The table lists maximum atomic spin moments for 9 crystals that contain tellurium, calculated with PBE in Quantum ESPRESSO. The geometries of the crystals come from an earlier relaxation with PBEsol. The mean atomic mass is not a result of the calculations, but follows directly from the chemical formula.

| crystal | structure | mean atomic mass (u) | max. spin moment of an atom (μB) |
|---|---|---|---|
| MgMn3Cd2Te6 | P4/mmm | 98.29 | 4.338 |
| MnCdTe2 | Pmmm | 105.64 | 4.211 |
| Mn4Te3Se | Pm-3m | 85.19 | 4.100 |
| MnTe | NiAs type | 91.27 | 3.817 |
| V2MnCuTe7 | C2 | 101.23 | 3.364 |
| ZnCoTeO | P3m1 | 66.98 | 2.056 |
| Co2TeO | P3m1 | 65.37 | 1.953 |
| Sr2NiTeO6 | I4/m | 45.75 | 1.525 |
| Ti2Te2O | P-6m2 | 73.39 | 0.638 |

On the whole, maximum atomic spin moment and mean atomic mass rise together in this table: where the maximum atomic spin moment is larger, the mean atomic mass is mostly higher too. The comparison of Mn4Te3Se with V2MnCuTe7 runs against the tendency: the maximum atomic spin moment of Mn4Te3Se is larger (4.100 μB against 3.364 μB), whereas its mean atomic mass is lower (85.19 u against 101.23 u).

Of the crystals in the table, 4 contain oxygen. Their mean maximum atomic spin moment is 1.543 μB, against 3.966 μB for the others. Among these crystals, MgMn3Cd2Te6 has the largest maximum atomic spin moment, 4.338 μB, and Ti2Te2O has the smallest, 0.638 μB.